Each row is one of 10 crystals that contain phosphorus, with its Debye temperature and longitudinal speed of sound as calculated with PBEsol in VASP.

```
crystal	elastic Debye temperature (K)	longitudinal speed of sound (km/s)
In4BiSbP2 (Pmm2)	203	3.7
In4BiP3 (P-43m)	232	4.0
In3P2N (P3m1)	288	4.7
AlIn4As2P3 (R3m)	291	4.7
BaPd2P2 (I4/mmm)	332	4.9
Ga6As5P (P3m1)	348	5.1
Ga4InAs2P3 (Cm)	357	5.3
Y4PS3 (Pm-3m)	422	6.1
Sr2Ti2P2OF2 (I4/mmm)	436	6.0
CaMg2PN (P4/mmm)	658	8.1
```

Most of the time, the crystal with the higher longitudinal speed of sound is also the one with the higher Debye temperature. Not every pair fits. With 6.1 km/s, Y4PS3 has a higher longitudinal speed of sound than Sr2Ti2P2OF2 (6.0 km/s), and still its Debye temperature of 422 K is lower than that of Sr2Ti2P2OF2, 436 K.

Whether all of these crystals can be made is not something these calculations show, and some are known only on paper.